**Basal-plane Drude plasma energy, density of states near the Fermi level and product of resistivity and mean free path for a set of crystals of two elements**

In the table below are the basal-plane Drude plasma energy, density of states near the Fermi level and product of resistivity and mean free path of 6 crystals of two elements. These values were not taken from elsewhere but calculated by us with PBE in VASP 6.6.1.

```
crystal,basal-plane Drude plasma energy (eV),DOS within 0.2 eV of the Fermi level (states/eV per atom),resistivity × mean free path (×10⁻¹⁶ Ω m²)
In3Pt2 (P-3m1),5.54,0.25,18.52
ScB2 (P6/mmm),5.67,0.31,9.99
GaCu (P3m1),8.12,0.33,8.50
MoB2 (P6/mmm),7.82,0.50,5.24
NiAs (NiAs type),6.34,0.59,8.16
TaW (P4/nmm),7.52,0.64,7.22
```

As the density of states near the Fermi level becomes higher, the product of resistivity and mean free path generally becomes smaller, though a few crystals may depart from this pattern. This tendency does not hold everywhere. NiAs has a higher density of states near the Fermi level than MoB2 (0.59 states/eV per atom against 0.50 states/eV per atom), yet its product of resistivity and mean free path of 8.16 ×10⁻¹⁶ Ω m² is larger than the 5.24 ×10⁻¹⁶ Ω m² of MoB2. The highest density of states near the Fermi level in the table belongs to TaW (0.64 states/eV per atom), and the lowest to In3Pt2 (0.25 states/eV per atom).